**Mean nearest-neighbour distance, elastic constant C13, elastic constant C33 and elastic constant C44 across crystals of space group P3m1, computed values**

The values in the table are computed ones: the mean nearest-neighbour distance, elastic constant C13, elastic constant C33 and elastic constant C44 of 7 crystals of space group P3m1, from PBE runs in Quantum ESPRESSO.

```
crystal     mean nearest-neighbour distance (Å)  C13 (GPa)  C33 (GPa)  C44 (GPa)
HfSiC2                                   1.9922      96.42      358.6       13.6
B2PN                                     1.6992      55.30      642.2      166.7
MgZn2HgS4                                2.4124      39.08      114.0       18.5
Al3SbAsP                                 2.4684      31.91      130.3       32.4
GaInP2                                   2.4369      29.91      147.0       31.5
MgZn2CdTe4                               2.7355      23.50       74.8       12.9
AlGa2Sb3                                 2.6894      20.72       95.6       23.9
```

The largest mean nearest-neighbour distance belongs to MgZn2CdTe4 (2.7355 Å), the smallest mean nearest-neighbour distance to B2PN (1.6992 Å). Most crystals with a larger mean nearest-neighbour distance show a lower elastic constant C13, but this holds as a tendency rather than a rule. An example that breaks the trend is HfSiC2, which has a larger mean nearest-neighbour distance than B2PN (1.9922 Å and 1.6992 Å) but an elastic constant C13 that is higher (96.42 GPa and 55.30 GPa).